For 10 crystals that contain tungsten, the table shows formation energy and mean nearest-neighbour distance. These are results of r2SCAN calculations run in the unnamed plane-wave code. Mean atomic mass is not a calculated result. It follows from the formula. Some of these crystals exist only on paper. Calculations of this sort do not show whether they can all be made.

```
crystal    structure  formation energy (eV/atom)  mean nearest-neighbour distance (Å)  mean atomic mass (u)
TiW7            Cmmm                      -0.017                                 2.74                   167
Ag3W4           Fmm2                       0.438                                 2.72                   151
W3As4         I4/mmm                       0.219                                 2.62                   122
ZrNbW2Si4         Pm                      -0.341                                 2.54                    83
TiW2SnS8        C2/m                      -0.780                                 2.43                    66
TaNbW2S8          Pm                      -0.796                                 2.39                    75
ZrW5N6         P-31m                      -0.465                                 2.19                    91
CrW3C2N2        Fmm2                      -0.280                                 2.14                    82
Hf3WO8          Immm                      -3.188                                 2.04                    71
AlWO4           C2/m                      -2.707                                 1.90                    46
```

The mean atomic mass and the formation energy broadly rise together in this table. ZrW5N6 goes against this. Its mean atomic mass is higher than that of CrW3C2N2 (91 u against 82 u), yet its formation energy is lower (-0.465 eV/atom against -0.280 eV/atom). At the top of the range in formation energy stands Ag3W4, with 0.438 eV/atom. At the bottom stands Hf3WO8, with -3.188 eV/atom.